I ran PBE calculations in the unnamed plane-wave code for 10 crystals that contain zinc, and the table collects the resulting formation energy, effective hole mass and volume per atom.

| crystal | structure | formation energy (eV/atom) | hole mass (mₑ) | volume per atom (Å³) |
|---|---|---|---|---|
| ZnTe | wurtzite | -0.4582 | 0.2 | 29.52 |
| Mg5ZnSe6 | R3 | -1.1615 | 0.5 | 26.36 |
| Zn3Cd3Se2S4 | P3m1 | -0.6881 | 0.3 | 24.20 |
| Ba2ZnCdSe2O2 | Pm | -1.5808 | 0.5 | 24.13 |
| Zn8TeSe3S4 | Pm | -0.7046 | 0.3 | 22.50 |
| MgZn2SeS2 | P3m1 | -0.9503 | 0.4 | 22.27 |
| ZnGeAsP | I2_12_12_1 | -0.1910 | 0.1 | 21.91 |
| ZnGeP2 | I-42d | -0.2327 | 0.2 | 20.50 |
| MgZnO2 | Pmn2_1 | -2.0247 | 0.9 | 12.25 |
| Sc2ZnO4 | spinel | -2.9016 | 1.0 | 12.17 |

I see a general tendency for the effective hole mass to be smaller when the formation energy is higher. It is a tendency, not a law. The 3 crystals that contain oxygen average 0.8 mₑ in effective hole mass. The remaining ones average 0.3 mₑ. If I sort the table by effective hole mass, Sc2ZnO4 comes out on top at 1.0 mₑ and ZnGeAsP at the bottom at 0.1 mₑ.